Using Quantum ESPRESSO 7.5 with PBEsol, we computed the Poisson's ratio and Young's modulus of 11 crystals that contain copper. The results are listed in the table.

```
crystal     structure  Poisson's ratio  Young's modulus (GPa)
Cu2Pt            Immm             0.36                  170.6
AlCu3      Cu3Au type             0.34                  145.7
ScCu2IN2        P-6m2             0.32                  116.4
CuSbN2          I-42d             0.37                  112.7
CuS2             Pnnm             0.33                   98.4
Zn2Cu3Pd        P-3m1             0.40                   96.3
CuAgSn2         P-3m1             0.34                   81.2
CuAu7           Fm-3m             0.42                   80.8
GaCuTe2         I-42d             0.30                   68.8
CsRbCu2O4        Amm2             0.33                   35.7
CuInS2           R-3m             0.41                   35.6
```

Sorting the crystals by Young's modulus did not bring them into any recognisable order of Poisson's ratio. With a Young's modulus of 81.2 GPa, CuAgSn2 was almost level with CuAu7, which had 80.8 GPa. The Poisson's ratio of the two, however, was 0.34 and 0.42, a clear difference.